# Calculated distance to the site's neighbours and density of states near the Fermi level of point defects in crystals that contain selenium

The table below holds the distance to the site's neighbours and density of states near the Fermi level for 9 point defects in crystals that contain selenium. All values are computed with PBE in VASP.

```
crystal,crystal structure,defect,mean distance to neighbours (Å),DOS within 0.4 eV of the Fermi level (states/eV per atom)
CdPd5Se,P4/mmm,20% Pt,2.8325,0.38
NbSbSe4,–,"16.7% Pb, sheet",3.0072,0.29
Mg4P2Se,P4/mmm,"Ag-doped, cell of 28 atoms",2.7410,0.41
TaSe2,–,"8.33% Y, sheet",2.8287,0.56
Ti3SeS2,P-6m2,"Hf-doped, cell of 24 atoms",2.5935,0.36
PdSe,NiAs type,"Cu-doped, cell of 36 atoms",2.6779,0.56
GaInSe2,P4/mmm,"P-doped, cell of 32 atoms",2.6888,0.39
PdSe2,Pa-3,12.5% Co,2.4391,0.59
InCuSe2,R3m,12.5% I,3.0679,0.27
```

The density of states near the Fermi level and the distance to the site's neighbours tend to run against each other: where the density of states near the Fermi level is higher, the distance to the site's neighbours is mostly smaller. Against this tendency, the distance to the site's neighbours of TaSe2 with 8.33% Y (2.8287 Å) is larger than that of Hf-doped Ti3SeS2 (2.5935 Å), although TaSe2 with 8.33% Y has a higher density of states near the Fermi level (0.56 states/eV per atom against 0.36 states/eV per atom).